**Calculated change in volume per atom and density of states near the Fermi level for tantalum-doped crystals**

Each row is one of 10 tantalum-doped crystals, and the columns give the change in volume per atom and density of states near the Fermi level. The numbers are calculated, using PBEsol as implemented in the unnamed code.

| crystal | crystal structure | defect | change in volume (%) | DOS within 0.4 eV of the Fermi level (states/eV per atom) |
|---|---|---|---|---|
| TiAl | P4/mmm | Ta-doped, cell of 32 atoms | 0.2 | 0.9 |
| NbIr | P4/mmm | Ta-doped, cell of 32 atoms | 0.0 | 0.8 |
| Ru | hcp | Ta-doped, cell of 36 atoms | 0.8 | 0.8 |
| VIr3 | Cu3Au type | Ta-doped, cell of 32 atoms | 1.0 | 0.6 |
| WMo2 | CdI2 type | Ta-doped, cell of 27 atoms | 0.4 | 0.6 |
| Zr5Si3 | P6_3/mcm | Ta-doped, cell of 32 atoms | -0.9 | 0.5 |
| ZrHfSbAs | P6_3mc | Ta-doped, cell of 32 atoms | -0.8 | 0.3 |
| ReO3 | P6_322 | Ta-doped, +1.5% biaxial strain in the (0001) plane, cell of 24 atoms | 1.4 | 0.3 |
| ThWB4 | Cmmm | Ta-doped, cell of 24 atoms | 0.8 | 0.2 |
| LuH2 | fluorite | Ta-doped, cell of 24 atoms | -4.6 | 0.2 |

In this table there is no clear connection between the change in volume per atom and the density of states near the Fermi level.